### Calculated elastic constant C12 and mean nearest-neighbour distance of crystals of space group Pm-3m

For 9 crystals of space group Pm-3m, the table lists elastic constant C12 and mean nearest-neighbour distance. These are calculated values, obtained with PBEsol in Quantum ESPRESSO 7.5.

| crystal | C12 (GPa) | mean nearest-neighbour distance (Å) |
|---|---|---|
| Mg3GaC | 33 | 2.3669 |
| Ta3AlC | 204 | 2.3007 |
| Sr3BiN | 20 | 2.7991 |
| Zr3HfCN3 | 109 | 2.2835 |
| Ca3SiN | 37 | 2.5676 |
| AlIn3N4 | 138 | 2.2662 |
| Sr3AsCl3 | 10 | 3.0084 |
| GaCd3N | 65 | 2.4605 |
| Zr4C3N | 106 | 2.3198 |

If you compare two crystals, the one with the higher elastic constant C12 usually has the smaller mean nearest-neighbour distance. Ta3AlC has a higher elastic constant C12 than Zr3HfCN3 (204 GPa against 109 GPa), but its mean nearest-neighbour distance, 2.3007 Å, is larger than that of Zr3HfCN3, 2.2835 Å.